The table lists the density, effective hole mass and minimum direct gap of 10 crystals that contain oxygen, calculated with r2SCAN+rVV10 in the unnamed code.

| crystal | structure | density (g/cm³) | hole mass (mₑ) | minimum direct gap (eV) |
|---|---|---|---|---|
| SnO2 | rutile | 6.951 | 1.40 | 1.815 |
| La2ZrPbO6 | R32 | 6.487 | 2.09 | 2.018 |
| ZnSn3O4 | Amm2 | 5.908 | 0.69 | 2.275 |
| MgSn3O4 | Amm2 | 5.402 | 0.77 | 2.500 |
| ZrAl2PbO6 | R32 | 7.174 | 1.25 | 3.042 |
| ThZrTiO6 | Cm | 6.290 | 1.56 | 3.806 |
| InPO4 | I4_1/amd | 5.326 | 4.62 | 4.042 |
| CaZrAl2O6 | R32 | 4.792 | 1.00 | 4.264 |
| La2ScAlO6 | C2/m | 6.188 | 1.48 | 4.518 |
| La2ScGaO6 | C2/m | 6.538 | 1.24 | 4.704 |

Neither a rising nor a falling trend of the effective hole mass with the density can be identified in these data. Among these crystals, InPO4 has the largest effective hole mass (4.62 mₑ) and ZnSn3O4 the smallest effective hole mass (0.69 mₑ). A similar density does not imply a similar effective hole mass: MgSn3O4 and InPO4 agree closely in density (5.402 g/cm³ and 5.326 g/cm³), yet their effective hole masses are 0.77 mₑ and 4.62 mₑ.